For 18 films with (010) faces that contain nitrogen, the surface energy and mean nearest-neighbour distance were calculated with SevenNet-0 in SevenNet and collected in the table below.

| crystal | crystal structure | film | surface energy (J/m²) | mean nearest-neighbour distance (Å) |
|---|---|---|---|---|
| MgCd2C3N6(010) | C2/m | 10.3 Å | 0.372 | 1.492 |
| YScAlInN4(010) | Cm | 5.3 Å | 1.134 | 1.971 |
| Zr3CN2(010) | Immm | 9.3 Å | 1.313 | 2.243 |
| YScN2(010) | C2/m | 8.3 Å | 2.102 | 2.206 |
| Nb2CrCN2(010) | Imm2 | 8.6 Å | 0.849 | 2.020 |
| ScAlN2(010) | C2/m | 7.6 Å | 2.379 | 2.014 |
| Hf2CN(010) | Pmmn | 4.6 Å | 1.364 | 2.153 |
| Ti2Nb3CN4(010) | Immm | 8.6 Å | 1.118 | 2.121 |
| LaCN2Cl(010) | P2_1/m | 8.0 Å | 0.456 | 1.791 |
| AlBN2(010) | Cm | 4.1 Å | 1.817 | 1.574 |
| Sc2InN3(010) | Immm | 4.5 Å | 0.890 | 2.185 |
| Ti2CN(010) | Pmmn | 8.5 Å | 1.564 | 2.072 |
| CdSiN2(010) | Pna2_1 | 13.3 Å | 1.505 | 1.863 |
| YSc2N3(010) | Immm | 9.3 Å | 1.106 | 2.265 |
| Ti5CN4(010) | Immm | 4.3 Å | 1.540 | 1.992 |
| Al2Ga2AsN3(010) | Cm | 8.4 Å | 0.336 | 1.963 |
| YSc2In2N5(010) | Immm | 7.0 Å | 0.895 | 2.280 |
| Zr2Ti2CrN5(010) | Immm | 6.5 Å | 1.269 | 2.100 |

The surface energy ranged from 0.336 J/m² for Al2Ga2AsN3(010) to 2.379 J/m² for ScAlN2(010). The mean nearest-neighbour distance and the surface energy showed no evident connection among these crystals. For ScAlN2(010) the mean nearest-neighbour distance came to 2.014 Å and for Ti5CN4(010) to 1.992 Å, almost the same, yet the surface energy was 2.379 J/m² for ScAlN2(010) and 1.540 J/m² for Ti5CN4(010).